# Table of formation energy, density and mean nearest-neighbour distance for crystals of space group I4/mcm

Below are 7 crystals of space group I4/mcm with their formation energy, density and mean nearest-neighbour distance. Every value comes from a MACE-MPA-0 calculation in MACE.

| crystal | formation energy (eV/atom) | density (g/cm³) | mean nearest-neighbour distance (Å) |
|---|---|---|---|
| MgHfO3 | −3.011 | 6.71 | 2.107 |
| SrSnO3 | −2.375 | 6.16 | 2.186 |
| BaPbO3 | −1.848 | 7.94 | 2.321 |
| InTlS2 | −0.528 | 5.84 | 2.735 |
| TiSb2 | −0.396 | 7.50 | 2.898 |
| SnS2 | −0.197 | 4.41 | 2.416 |
| ZnIn2 | 0.026 | 7.10 | 2.905 |

There is a tendency for the mean nearest-neighbour distance to be larger in crystals whose formation energy is higher. SnS2 and InTlS2 go against the tendency. With −0.197 eV/atom against −0.528 eV/atom, the formation energy of SnS2 is higher, while its mean nearest-neighbour distance, 2.416 Å, is smaller than that of InTlS2, 2.735 Å.